**Table of formation energy, lattice parameter a and density for crystals of space group P6_3/mmc that contain nickel**

Listed here are 12 crystals of space group P6_3/mmc that contain nickel with their formation energy, lattice parameter a and density, all calculated with SevenNet-0 using SevenNet.

```
crystal   formation energy (eV/atom)  a (Å)  density (g/cm³)
HfNi2Sb                       -0.539  4.211           10.914
TaNi3                         -0.391  5.153           12.098
Ni2AuSn3                      -0.267  4.114            9.610
HfNi3                         -0.517  5.261           11.448
CeNiAs                        -1.057  4.098            7.827
Ni3Sn                         -0.203  5.297            9.483
ZrNi2Sb                       -0.570  4.241            8.493
InNi2                         -0.046  4.315            9.154
TiNi2Sb                       -0.448  4.140            7.968
Ni2Ge                         -0.291  4.021            8.873
Ni2Si                         -0.509  3.918            7.361
InNiAu                        -0.084  4.533           12.463
```

The values of lattice parameter a span the interval between Ni2Si, with 3.918 Å, and Ni3Sn, with 5.297 Å. Where the density is higher, the lattice parameter a is generally larger too. The tendency does not hold for Ni2AuSn3 and ZrNi2Sb. Here the crystal with the higher density, Ni2AuSn3 (9.610 g/cm³ against 8.493 g/cm³), has the smaller lattice parameter a (4.114 Å against 4.241 Å). InNiAu and Ni3Sn likewise break the trend. The density of InNiAu is higher, at 12.463 g/cm³ compared with 9.483 g/cm³, whereas its lattice parameter a is smaller: 4.533 Å against 5.297 Å for Ni3Sn. A nearly identical density need not mean a similar lattice parameter a, as Ni2AuSn3 (9.610 g/cm³, 4.114 Å) and Ni3Sn (9.483 g/cm³, 5.297 Å) show.